**Density, density of states near the Fermi level and mean nearest-neighbour distance of crystals that contain lanthanum**

Calculated density, density of states near the Fermi level and mean nearest-neighbour distance of 7 crystals that contain lanthanum. Method revTPSS, program VASP 6.6.1.

| crystal | density (g/cm³) | DOS within 0.2 eV of the Fermi level (states/eV per atom) | mean nearest-neighbour distance (Å) |
|---|---|---|---|
| LaPd5 (P6/mmm) | 10.292 | 0.8 | 2.74 |
| LaOs2Si2 (I4/mmm) | 10.932 | 0.5 | 2.57 |
| LaAl2Ge2 (P-3m1) | 5.064 | 0.4 | 2.67 |
| LaYSb2 (P4/mmm) | 6.143 | 0.1 | 3.17 |
| LaAlPb (I4_1md) | 7.487 | 0.4 | 2.92 |
| LaRu3Si2 (P6/mmm) | 8.412 | 0.9 | 2.56 |
| LaZn3Si2 (P6/mmm) | 6.236 | 0.4 | 2.65 |

On the whole, the higher the density, the higher the density of states near the Fermi level. LaOs2Si2 and LaRu3Si2 go against this. LaOs2Si2 has the higher density (10.932 g/cm³ against 8.412 g/cm³) but a lower density of states near the Fermi level (0.5 states/eV per atom against 0.9 states/eV per atom). LaRu3Si2 has the highest density of states near the Fermi level (0.9 states/eV per atom), and LaYSb2 has the lowest density of states near the Fermi level (0.1 states/eV per atom).